Table of onset of strong absorption and refractive index at 589 nm for a set of crystals of four elements

The table below lists the onset of strong absorption and refractive index at 589 nm of 6 crystals of four elements, as calculated with r2SCAN (shifted to the DD-r2SCANH gap) in VASP.

```
crystal    onset of absorption above 10 per μm (eV)  refractive index at 589 nm
Ca2ZrTiO6                                       5.2                        2.06
Sr2ZrTiO6                                       5.0                        2.08
Ba2ZrTiO6                                       4.8                        2.17
SrCaTi2O6                                       4.4                        2.25
HfSnPb2O6                                       4.8                        2.32
ZrSnPb2O6                                       4.7                        2.35
```

Where the onset of strong absorption is higher, the refractive index at 589 nm is usually lower. One departure from the trend concerns HfSnPb2O6 and SrCaTi2O6. With an onset of strong absorption of 4.8 eV, HfSnPb2O6 lies above SrCaTi2O6 at 4.4 eV, but its refractive index at 589 nm, 2.32, is higher than that of SrCaTi2O6, 2.25. The values of onset of strong absorption are bounded by those of Ca2ZrTiO6 and SrCaTi2O6, at 5.2 eV and 4.4 eV respectively. In the series Ca2ZrTiO6 5.2 eV, Sr2ZrTiO6 5.0 eV, Ba2ZrTiO6 4.8 eV, only one element changes, moving down a single group of the periodic table, and the onset of strong absorption falls at each step.